Cadmium vacancies: maximum shift of a host atom and outward shift of the neighbours

This table brings together 8 cadmium vacancies and their maximum shift of a host atom and outward shift of the neighbours. The numbers come from PBEsol calculations run in VASP.

```
crystal     crystal structure                                               defect  max. shift of a host atom (Å)  mean outward shift of neighbours (Å)
Ga2CdO4                spinel                         Cd vacancy, cell of 27 atoms                           0.07                                  0.04
Al2CdS4                spinel                         Cd vacancy, cell of 27 atoms                           0.07                                 −0.04
ZnCd2SeS2                P3m1           Cd vacancy (site 1 of 4), cell of 35 atoms                           0.19                                 −0.16
CdZnS2                    R3m           Cd vacancy (site 2 of 2), cell of 31 atoms                           0.23                                 −0.21
Cd4SeS3                  P3m1           Cd vacancy (site 3 of 4), cell of 31 atoms                           0.32                                 −0.14
Cd2PbTe2Se                 Cm           Cd vacancy (site 4 of 4), cell of 35 atoms                           0.35                                 −0.19
Cd2HgTeS2                P3m1  Cd vacancy (next to 1 S and 3 Te), cell of 23 atoms                           0.39                                 −0.36
Na2CdPb                 F-43m                         Cd vacancy, cell of 31 atoms                           0.42                                 −0.20
```

As a rule of thumb, the maximum shift of a host atom tends to be smaller where the outward shift of the neighbours is larger. There are exceptions. Not all crystals follow this pattern. The outward shift of the neighbours is larger for the Cd vacancy in Cd2PbTe2Se (−0.19 Å) than for the Cd vacancy in CdZnS2 (−0.21 Å), whereas the maximum shift of a host atom of the Cd vacancy in Cd2PbTe2Se (0.35 Å) is larger than that of the Cd vacancy in CdZnS2 (0.23 Å).